This table summarises the density of states near the Fermi level and Fermi velocity of 17 crystals of space group P-6m2. The values are not measured but were calculated with PBE in FLEUR. It should be kept in mind that the mean atomic mass is determined by the formula, not by the calculations.

```
crystal  mean atomic mass (u)  DOS within 0.2 eV of the Fermi level (states/eV per atom)  mean Fermi velocity (×10⁵ m/s)
GaAgAu2                142.88                                                       0.23                           10.73
Co2PI                   68.94                                                       0.81                            2.93
HfVN2                   64.36                                                       0.47                            3.14
ZrHfN2                  74.43                                                       0.27                            6.21
GaIr2As                132.27                                                       0.38                            7.45
InAgAu2                154.16                                                       0.26                           10.24
ZrMoN2                  53.80                                                       0.51                            2.57
Mn2PbSb                109.71                                                       0.54                            4.89
TiNbN2                  42.20                                                       0.47                            3.60
CoCuRu2                 81.15                                                       1.01                            3.63
Ag2SnBi                135.86                                                       0.39                           10.26
AlPb3                  162.15                                                       0.58                            9.43
InNi2Sb                 88.49                                                       0.57                            6.03
InAu2Sb                157.63                                                       0.36                            9.37
TiTaSi2                 71.25                                                       0.45                            6.33
WMoN2                   76.95                                                       0.57                            6.06
AlIn3                   92.86                                                       0.46                           11.01
```

A higher Fermi velocity is, for the most part, accompanied by a higher mean atomic mass. One departure concerns AlIn3 and InAu2Sb. With a Fermi velocity of 11.01 ×10⁵ m/s, AlIn3 exceeds InAu2Sb (9.37 ×10⁵ m/s), while its mean atomic mass, at 92.86 u, is lower than that of InAu2Sb, at 157.63 u.

A similar exception is presented by TiTaSi2 and Mn2PbSb. Of the two, TiTaSi2 has the higher Fermi velocity (6.33 ×10⁵ m/s and 4.89 ×10⁵ m/s, respectively), while its mean atomic mass of 71.25 u is nonetheless lower than the value of 109.71 u obtained for Mn2PbSb. Of the crystals listed, AlIn3 has the highest Fermi velocity, at 11.01 ×10⁵ m/s, and ZrMoN2 the lowest Fermi velocity, at 2.57 ×10⁵ m/s.